## Density of states near the Fermi level and work function of single layers

Given below: density of states near the Fermi level and work function of 10 single layers. All values were calculated with PBEsol, using Quantum ESPRESSO 7.5. Structural relaxation was done separately, with PBE.

```
crystal,DOS within 0.2 eV of the Fermi level (states/eV per atom),work function (eV)
TaWS4,0.41,5.9
NbMoS4,0.47,6.1
ReWS4,0.53,4.4
GeSn2Te6,0.70,5.1
ReSeS,0.71,4.4
Ca2FeClO3,0.33,4.8
WSnS4,0.33,5.9
CuSnO2,0.24,5.0
ZrTeSe,0.22,4.9
MoSnS4,0.38,6.0
```

No clear link between work function and density of states near the Fermi level is visible here. Of all entries, ReSeS has the highest density of states near the Fermi level and ZrTeSe the lowest: 0.71 states/eV per atom and 0.22 states/eV per atom.